Calculations with WC, carried out in Elk, provided the minimum direct gaps of the 9 crystals that contain magnesium given in the table. The crystal structures were relaxed beforehand with r2SCAN. The column for the mean atomic mass contains no calculated results, since this quantity is determined by the formula.

```
crystal     structure  mean atomic mass (u)  minimum direct gap (eV)
MgS       zinc blende                 28.18                     3.28
MgC2           rutile                 16.11                     2.88
MgTe        rock salt                 75.95                     2.14
MgTe        NiAs type                 75.95                     1.86
MgHfSe3           R-3                 87.94                     1.69
LiMgAs   half-Heusler                 35.39                     1.63
MgPbS2           P3m1                 73.91                     1.62
MgCdSeS          Pmm2                 61.94                     1.49
MgS2             R-3m                 29.48                     0.97
```

When the crystals are compared by mean atomic mass, no consistent trend in the minimum direct gap is observed. The largest minimum direct gap in the table is found for MgS, at 3.28 eV, and the smallest for MgS2, at 0.97 eV.